## Computed values of formation energy, volume per atom and minimum direct gap for crystals of space group P4/mmm

I used VASP 6.6.1 with r2SCAN to calculate the formation energy, volume per atom and minimum direct gap of 8 crystals of space group P4/mmm. The table collects the results. Whether all of these crystals can actually be made is not settled by calculations like these, and some exist only on paper.

```json
[
  {"crystal": "BaZrAl2O6", "formation energy (eV/atom)": -3.22, "volume per atom (Å³)": 10.46, "minimum direct gap (eV)": 2.54},
  {"crystal": "Sr3Hf2SnO9", "formation energy (eV/atom)": -3.31, "volume per atom (Å³)": 13.70, "minimum direct gap (eV)": 4.13},
  {"crystal": "YSc2GaN4", "formation energy (eV/atom)": -1.57, "volume per atom (Å³)": 11.99, "minimum direct gap (eV)": 0.68},
  {"crystal": "Mg3BN3", "formation energy (eV/atom)": -1.04, "volume per atom (Å³)": 10.61, "minimum direct gap (eV)": 0.84},
  {"crystal": "LuAl2InO6", "formation energy (eV/atom)": -2.81, "volume per atom (Å³)": 9.80, "minimum direct gap (eV)": 0.34},
  {"crystal": "RbAlF4", "formation energy (eV/atom)": -3.68, "volume per atom (Å³)": 13.93, "minimum direct gap (eV)": 8.48},
  {"crystal": "KYZr2O6", "formation energy (eV/atom)": -3.42, "volume per atom (Å³)": 13.75, "minimum direct gap (eV)": 3.57},
  {"crystal": "ScPb2PO6", "formation energy (eV/atom)": -1.99, "volume per atom (Å³)": 12.07, "minimum direct gap (eV)": 1.25}
]
```

Where the minimum direct gap is larger, the volume per atom tends to be larger too. The tendency does not hold for BaZrAl2O6 and YSc2GaN4. The minimum direct gap of BaZrAl2O6 is larger (2.54 eV against 0.68 eV), but its volume per atom (10.46 Å³) is smaller than that of YSc2GaN4 (11.99 Å³). Of the crystals listed, RbAlF4 has the largest volume per atom (13.93 Å³) and LuAl2InO6 the smallest volume per atom (9.80 Å³).